Using CP2K, PBE calculations were carried out for 9 crystals of space group P3m1. The table holds their calculated formation energy, elastic constant C44 and estimated Vickers hardness.

| crystal | formation energy (eV/atom) | C44 (GPa) | estimated Vickers hardness (GPa) |
|---|---|---|---|
| SiSnC2 | 0.4976 | 98 | 17.81 |
| B3SbAsP | 0.1067 | 103 | 17.03 |
| Si2Ge3Sn | 0.0917 | 40 | 6.50 |
| SiGe4Sn | 0.0697 | 36 | 5.82 |
| InAlSb2 | −0.1416 | 19 | 3.53 |
| AlGa2Sb3 | −0.1683 | 26 | 4.34 |
| In2AsP | −0.2356 | 23 | 4.06 |
| Ga2AsP | −0.3881 | 36 | 6.60 |
| Al2AsP | −0.5770 | 36 | 6.50 |

Of all entries, SiSnC2 gave the highest estimated Vickers hardness (17.81 GPa) and InAlSb2 the lowest (3.53 GPa). Crystals with a higher elastic constant C44 mostly had a higher estimated Vickers hardness as well. Si2Ge3Sn (elastic constant C44 40 GPa, estimated Vickers hardness 6.50 GPa) and Ga2AsP (elastic constant C44 36 GPa, estimated Vickers hardness 6.60 GPa) did not fit: the crystal with the higher elastic constant C44 had the lower estimated Vickers hardness. The series Al2AsP 6.50 GPa, Ga2AsP 6.60 GPa, In2AsP 4.06 GPa differed in one element only, taken down a group, yet the estimated Vickers hardness went up at some steps and down at others.